### Calculated volume per atom, density and lattice parameter c of crystals of space group P2_1/c that contain arsenic

Below are the volume per atom, density and lattice parameter c of 6 crystals of space group P2_1/c that contain arsenic. All values come from PET-OMAD-S calculations run in UPET.

| crystal | volume per atom (Å³) | density (g/cm³) | c (Å) |
|---|---|---|---|
| OsAsS | 16.19 | 10.159 | 5.97 |
| PdPtAs4 | 17.93 | 9.278 | 5.99 |
| RuAsS | 15.94 | 7.225 | 5.93 |
| RuAs4 | 18.57 | 7.166 | 7.49 |
| FeAsS | 13.91 | 6.481 | 5.68 |
| BaGa2As2 | 25.15 | 5.633 | 7.60 |

The largest lattice parameter c in the table belongs to BaGa2As2, at 7.60 Å, and the smallest to FeAsS, at 5.68 Å. The order by lattice parameter c and the order by volume per atom agree without exception. Of the crystals, 3 contain sulfur. Their mean lattice parameter c is 5.86 Å, compared with 7.03 Å for the remainder.